This table collects calculated minimum direct gap, electron affinity and ionisation energy for 17 films with (11-20) faces, obtained with HSE03 in VASP. All structures used here had first been relaxed with PBE.

| crystal | crystal structure | film | minimum direct gap (eV) | electron affinity (eV) | ionisation energy (eV) |
|---|---|---|---|---|---|
| Be3Se2O(11-20) | – | 11 Å, O at the surface | 3.9 | 1.7 | 5.66 |
| BaCeO2F2(11-20) | R3m | 4.1 Å | 3.6 | 2.3 | 5.92 |
| LiCuHBr(11-20) | R3m | 7.5 Å | 3.7 | 2.4 | 6.02 |
| BeSe(11-20) | wurtzite | 3.7 Å | 4.6 | 2.5 | 7.02 |
| Be3Se2S(11-20) | – | 11 Å, S at the surface | 3.8 | 2.7 | 6.52 |
| AlN(11-20) | wurtzite | 4.7 Å | 3.0 | 3.0 | 5.99 |
| AlGa2SbP2(11-20) | P3m1 | 4.1 Å | 2.3 | 3.5 | 5.75 |
| ZnCdTeSe(11-20) | P3m1 | 8.7 Å | 2.1 | 3.8 | 5.88 |
| CdZnS2(11-20) | R3m | 8.0 Å | 2.8 | 3.8 | 6.59 |
| AlInP2(11-20) | – | 8 Å, P at the surface | 2.3 | 3.9 | 5.85 |
| Cd2SeS(11-20) | – | 8 Å, Se at the surface | 2.5 | 4.0 | 6.47 |
| Ga4As3P(11-20) | R3m | 10.1 Å | 1.5 | 4.0 | 5.34 |
| CdS(11-20) | – | 8 Å, S at the surface | 2.6 | 4.0 | 6.64 |
| In2AsP(11-20) | P3m1 | 6.4 Å | 1.8 | 4.0 | 5.63 |
| B2SbP(11-20) | P3m1 | 6.9 Å | 1.4 | 4.1 | 5.08 |
| AlBSbAs(11-20) | R3m | 7.8 Å | 1.4 | 4.2 | 5.31 |
| TlBiSe2(11-20) | R-3m | 10.8 Å | 0.6 | 4.3 | 4.63 |

Crystals with a larger minimum direct gap mostly have a smaller electron affinity. The tendency does not hold for CdS(11-20) and ZnCdTeSe(11-20). Although the minimum direct gap of CdS(11-20) is larger (2.6 eV against 2.1 eV), its electron affinity is larger (4.0 eV against 3.8 eV). Taking the 3 crystals that contain beryllium separately, their mean minimum direct gap is 4.1 eV, compared with 2.3 eV for the remaining crystals. The minimum direct gap ranges from 0.6 eV for TlBiSe2(11-20) to 4.6 eV for BeSe(11-20).